# Crystals of space group Pbam that contain oxygen: density, band gap, lattice parameter c and lattice parameter b

The table lists the density, band gap, lattice parameter c and lattice parameter b of 12 crystals of space group Pbam that contain oxygen, calculated with PBEsol in the unnamed plane-wave code.

```
crystal   density (g/cm³)  band gap (eV)   c (Å)  b (Å)
Zn2SiO4              5.80          2.351  2.7743   9.36
Mg2SnO4              4.92          2.911  3.0760   9.82
Cd2SnO4              7.65          0.481  3.1993   9.93
Ca2PtO4              6.51          0.990  3.2182   9.43
Ca2SnO4              4.83          2.878  3.2642   9.67
Zn2SnO4              6.44          1.306  3.2648   9.57
Pb3O4                9.79          0.927  3.4449   9.93
Nb2O5                3.64          2.553  3.5477  12.10
Ca2Co2O5             4.76          0.000  3.6668  10.07
Ca2Mn2O5             4.40          0.000  3.7551  10.15
Ca2Cr2O5             4.28          0.000  3.8700  10.16
Ca2Ir2O5             8.76          0.000  3.9132  10.30
```

There is a tendency for the lattice parameter c to be smaller where the band gap is larger. The trend does not hold everywhere. Compared with Cd2SnO4, Nb2O5 has a larger band gap (2.553 eV against 0.481 eV), but its lattice parameter c is larger (3.5477 Å against 3.1993 Å). Of the crystals listed, 6 contain calcium. Their mean band gap is 0.645 eV, while that of the others is 1.755 eV.